# Results for crystals of four elements: band gaps

For 16 crystals of four elements, the band gaps were calculated with PBEsol using FLEUR MaX-R8.1. The results are tabulated below. The calculations started from structures already relaxed with PBE. Mean atomic mass was not a result of the runs. It was worked out from each formula.

| crystal | band gap (eV) | mean atomic mass (u) |
|---|---|---|
| K2LiAlF6 (Fm-3m) | 7.300 | 22.61 |
| Sc8AlInN10 (R-3m) | 0.247 | 32.08 |
| AlGa2InO6 (Cm) | 1.604 | 37.72 |
| Sr2TiSnO6 (Fm-3m) | 3.040 | 43.78 |
| SrTi2PbO6 (Pmm2) | 2.208 | 48.65 |
| KLaSn2O6 (Fm-3m) | 0.984 | 51.14 |
| Ti4Cr2AlSn (R-3m) | 0.000 | 55.14 |
| AlGa2As2P (Imm2) | 1.001 | 57.87 |
| Cs2GaTlF6 (Fm-3m) | 4.609 | 65.39 |
| ZrTaSi2Ge2 (C2) | 0.000 | 78.93 |
| LaAgSeO (P3m1) | 0.000 | 85.44 |
| TiTa4WC6 (P3m1) | 0.000 | 85.63 |
| ZrZnTl2S4 (C2/m) | 0.935 | 86.70 |
| ZrPd2PtGe2 (P2/m) | 0.000 | 107.40 |
| La2MoSbSe2 (P-4m2) | 0.000 | 108.91 |
| LuZrAu3Pt (Cm) | 0.000 | 175.36 |

In most cases, a crystal with a higher mean atomic mass showed a smaller band gap. Against this tendency, the band gap of Cs2GaTlF6 (4.609 eV) was larger than that of Sc8AlInN10 (0.247 eV), even though Cs2GaTlF6 had the higher mean atomic mass (65.39 u against 32.08 u). The comparison of ZrZnTl2S4 with Ti4Cr2AlSn likewise gave an exception. With 86.70 u, ZrZnTl2S4 had the higher mean atomic mass (55.14 u for Ti4Cr2AlSn), but its band gap (0.935 eV) was larger than that of Ti4Cr2AlSn (0.000 eV).